For 11 point defects in crystals that contain boron, the defect formation energy, maximum atomic spin moment and maximum gap near the Fermi level were calculated with r2SCAN in VASP 6.6.1. The results are listed in the table below.

```
crystal    crystal structure                                      defect  defect formation energy (eV)  max. spin moment of an atom (μB)  max. gap near the Fermi level (eV)
NaMgBO3                 C2/c                 B vacancy, cell of 35 atoms                          10.4                             0.817                                 3.3
AlBN2                    R3m                Al vacancy, cell of 63 atoms                           7.6                             0.615                                 1.8
BN                  wurtzite                 B vacancy, cell of 47 atoms                           7.9                             0.475                                 4.6
BAsO4                    I-4                 B vacancy, cell of 29 atoms                          10.7                             0.414                                 2.0
KBe2BO3F2                R32                Be vacancy, cell of 35 atoms                          10.9                             0.378                                 6.1
B6P                     R-3m                 P vacancy, cell of 27 atoms                           6.6                             0.331                                 0.4
InBSbP                   R3m                 P vacancy, cell of 27 atoms                           1.9                             0.305                                 0.3
InBF4                   Pnma   F vacancy (site 1 of 3), cell of 23 atoms                           6.1                             0.219                                 2.0
AlGaB4N6                  Cm   N vacancy (site 6 of 6), cell of 35 atoms                           5.4                             0.188                                 1.3
Al2GaBAs4                 Pm  As vacancy (site 4 of 4), cell of 31 atoms                           3.5                             0.181                                 0.4
B2AsP                  P-4m2                As vacancy, cell of 31 atoms                           5.4                             0.109                                 0.4
```

The maximum gap near the Fermi level is largest for the Be vacancy in KBe2BO3F2 (6.1 eV) and smallest for the P vacancy in InBSbP (0.3 eV). In most of the table, where the maximum gap near the Fermi level is larger, the defect formation energy is higher as well.

The B vacancy in BN and the B vacancy in BAsO4 run against this tendency. Although the maximum gap near the Fermi level of the B vacancy in BN is larger, 4.6 eV as against 2.0 eV, its defect formation energy (7.9 eV) is lower than that of the B vacancy in BAsO4 (10.7 eV). Another exception is the N vacancy in AlGaB4N6. Its maximum gap near the Fermi level of 1.3 eV is larger than the 0.4 eV of the P vacancy in B6P, yet its defect formation energy, 5.4 eV, is lower than that of the P vacancy in B6P (6.6 eV). The mean maximum gap near the Fermi level is 3.8 eV for the 3 crystals that contain oxygen and 1.4 eV for all others. All defects considered are neutral. Their energies are given for atoms exchanged with the pure elements.